Calculations with BLYP in Quantum ESPRESSO 7.5 gave the maximum atomic spin moment and band gap listed here. The table holds 7 crystals that contain oxygen. The structures used here come from an earlier relaxation with r2SCAN. Unlike the other columns, the mean atomic mass is not computed. The formula gives it.

| crystal | mean atomic mass (u) | max. spin moment of an atom (μB) | band gap (eV) |
|---|---|---|---|
| ZrFePbBiO6 (Imm2) | 66 | 3.6 | 0.8 |
| VO (P-62m) | 33 | 0.9 | 0.0 |
| TiFePbBiO6 (Imm2) | 62 | 3.5 | 0.7 |
| FeRuBi2O6 (Cm) | 67 | 3.5 | 0.0 |
| CoRh2O4 (spinel) | 47 | 2.2 | 0.4 |
| ZrTiFe2Pb2Bi2O12 (C2) | 64 | 3.5 | 0.7 |
| TaVO4 (I4_1md) | 49 | 1.5 | 0.0 |

Sort the crystals by maximum atomic spin moment. The mean atomic mass then mostly rises along the list. So a larger maximum atomic spin moment tends to go with a higher mean atomic mass. ZrFePbBiO6 and FeRuBi2O6 are one exception. The maximum atomic spin moment of ZrFePbBiO6 is larger (3.6 μB against 3.5 μB). But its mean atomic mass is lower (66 u against 67 u). The largest maximum atomic spin moment in the table belongs to ZrFePbBiO6. The smallest belongs to VO.

With BLYP, calculated band gaps are usually too small compared with measurement.